Computed lattice parameter b, effective electron mass and lattice parameter c across crystals of space group Pna2_1

This table covers 7 crystals of space group Pna2_1. It shows lattice parameter b, effective electron mass and lattice parameter c. Each value is an LDA result from VASP.

```json
[
  {"crystal": "MgSiP2", "b (Å)": 7.99, "electron mass (mₑ)": 0.52, "c (Å)": 6.2947},
  {"crystal": "ScBN2", "b (Å)": 6.42, "electron mass (mₑ)": 0.90, "c (Å)": 4.5556},
  {"crystal": "MoO3", "b (Å)": 5.29, "electron mass (mₑ)": 0.46, "c (Å)": 7.1509},
  {"crystal": "ScInN2", "b (Å)": 7.00, "electron mass (mₑ)": 0.50, "c (Å)": 5.4297},
  {"crystal": "MgSiAs2", "b (Å)": 8.26, "electron mass (mₑ)": 0.37, "c (Å)": 6.5574},
  {"crystal": "ZnSiN2", "b (Å)": 6.19, "electron mass (mₑ)": 0.36, "c (Å)": 4.9946},
  {"crystal": "MgGeN2", "b (Å)": 6.57, "electron mass (mₑ)": 0.26, "c (Å)": 5.1346}
]
```

In this table, effective electron mass and lattice parameter b show no clear relation. Of all the crystals here, ScBN2 has the largest effective electron mass. Its value is 0.90 mₑ. The smallest effective electron mass is that of MgGeN2, 0.26 mₑ. The 3 crystals that contain magnesium have a mean effective electron mass of 0.38 mₑ. The others average 0.56 mₑ.